The values in this table come from r2SCAN calculations in the unnamed code and cover the change in volume per atom, substitution energy, distance to the site's neighbours and density of states near the Fermi level of 12 yttrium-doped crystals.

```
crystal   crystal structure                     defect  change in volume (%)  substitution energy (eV)  mean distance to neighbours (Å)  DOS within 0.4 eV of the Fermi level (states/eV per atom)
AcBa3              P6_3/mmc  Y-doped, cell of 24 atoms                  -3.0                       0.4                            4.157                                                       1.68
Th3Na            Cu3Au type  Y-doped, cell of 32 atoms                   0.5                      -1.3                            3.556                                                       1.40
ScInCu             P6_3/mmc  Y-doped, cell of 36 atoms                   1.4                       0.0                            3.150                                                       0.64
CeCo2Si2             I4/mmm  Y-doped, cell of 25 atoms                  -0.7                      -0.5                            3.078                                                       0.94
Ta                      bcc  Y-doped, cell of 32 atoms                   1.3                       2.0                            2.963                                                       1.26
SrHfP2                 R-3m  Y-doped, cell of 28 atoms                  -2.0                      -0.8                            2.902                                                       0.14
W                       bcc  Y-doped, cell of 32 atoms                   1.4                       2.3                            2.827                                                       0.40
Ru                      hcp  Y-doped, cell of 36 atoms                   2.1                       1.5                            2.780                                                       0.83
ScS               rock salt  Y-doped, cell of 54 atoms                   0.8                      -0.1                            2.687                                                       0.51
HfB2                 P6/mmm  Y-doped, cell of 54 atoms                   1.1                       1.3                            2.552                                                       0.07
ZrHfC                Pmn2_1  Y-doped, cell of 24 atoms                   1.8                       1.1                            2.424                                                       0.61
LuH2               fluorite  Y-doped, cell of 24 atoms                   1.6                      -0.1                            2.221                                                       0.19
```

Crystals with a larger distance to the site's neighbours mostly have a higher density of states near the Fermi level as well. The tendency does not hold between Y-doped SrHfP2 and Y-doped ZrHfC: the distance to the site's neighbours is 2.902 Å for Y-doped SrHfP2 and 2.424 Å for Y-doped ZrHfC, but the density of states near the Fermi level is 0.14 states/eV per atom for Y-doped SrHfP2 and 0.61 states/eV per atom for Y-doped ZrHfC, so Y-doped SrHfP2 has the lower density of states near the Fermi level. The distance to the site's neighbours ranges from 2.221 Å for Y-doped LuH2 to 4.157 Å for Y-doped AcBa3.

The defects are neutral, and their energies refer to atoms exchanged with the pure elements.